# Crystals that contain rubidium compared by band gaps

For 11 crystals that contain rubidium we calculated the band gaps with PBEsol, running GPAW, and the results are summarised below. The geometries used here come from an earlier relaxation with PBE. Unlike the other columns, the mean atomic mass comes straight from the formula rather than from the calculations.

| crystal | mean atomic mass (u) | band gap (eV) |
|---|---|---|
| Rb2Zr2O5 (P4/mmm) | 48.2 | 1.89 |
| RbLuSe2 (R-3m) | 104.6 | 1.89 |
| Rb2Hf2O5 (P4/mmm) | 67.5 | 1.86 |
| RbLaZrHfO6 (Cm) | 59.0 | 3.15 |
| RbNaH2O2 (Pm) | 23.7 | 2.39 |
| RbMgF3 (cubic perovskite) | 33.4 | 6.78 |
| Rb2TiCl6 (Fm-3m) | 47.9 | 2.14 |
| RbCd4P3 (R-3m) | 78.5 | 0.00 |
| RbSe4I (F-43m) | 88.0 | 0.00 |
| RbCd4As3 (R-3m) | 95.0 | 0.00 |
| Rb2SnBr6 (Fm-3m) | 85.5 | 1.21 |

On the whole, the mean atomic mass is lower where the band gap is larger. Compare RbLuSe2 and RbCd4P3: 1.89 eV against 0.00 eV for the band gap, but 104.6 u against 78.5 u for the mean atomic mass, so the mean atomic mass of RbLuSe2 is higher despite its larger band gap. RbLaZrHfO6 and Rb2TiCl6 are a further exception: RbLaZrHfO6 has the larger band gap (3.15 eV against 2.14 eV), yet its mean atomic mass is higher (59.0 u against 47.9 u). RbLuSe2 and Rb2Hf2O5 are close in band gap, 1.89 eV against 1.86 eV, but not in mean atomic mass, 104.6 u against 67.5 u.